Here we collect 8 crystals of space group C2/m that contain nitrogen together with their transverse speed of sound and bulk modulus. Every value was calculated with PBEsol, using the unnamed code.

<table>
<tr><th>crystal</th><th>transverse speed of sound (km/s)</th><th>bulk modulus (GPa)</th></tr>
<tr><td>Sc4AlN5</td><td>6.1</td><td>217.4</td></tr>
<tr><td>Sc4GaN5</td><td>5.3</td><td>212.5</td></tr>
<tr><td>Sc4AlInN6</td><td>5.3</td><td>210.6</td></tr>
<tr><td>Sc3Ga2InN6</td><td>4.2</td><td>209.2</td></tr>
<tr><td>Sc4InN5</td><td>5.2</td><td>205.2</td></tr>
<tr><td>Sc3GaIn2N6</td><td>4.1</td><td>201.4</td></tr>
<tr><td>Sc2GaIn2N5</td><td>4.2</td><td>196.8</td></tr>
<tr><td>Hf6Al2CN</td><td>3.0</td><td>155.2</td></tr>
</table>

Of all the crystals in the table, Sc4AlN5 has the highest bulk modulus, 217.4 GPa, and Hf6Al2CN the lowest, 155.2 GPa. On the whole, the bulk modulus is higher where the transverse speed of sound is higher, although this is a tendency and not a strict rule. Sc4InN5 and Sc3Ga2InN6 go against the tendency. Although the transverse speed of sound of Sc4InN5 is higher (5.2 km/s versus 4.2 km/s), its bulk modulus is lower than that of Sc3Ga2InN6 (205.2 GPa versus 209.2 GPa). The series Sc4AlN5 217.4 GPa, Sc4GaN5 212.5 GPa, Sc4InN5 205.2 GPa differs in one element only, taken from successive rows of one group. The bulk modulus falls at every step.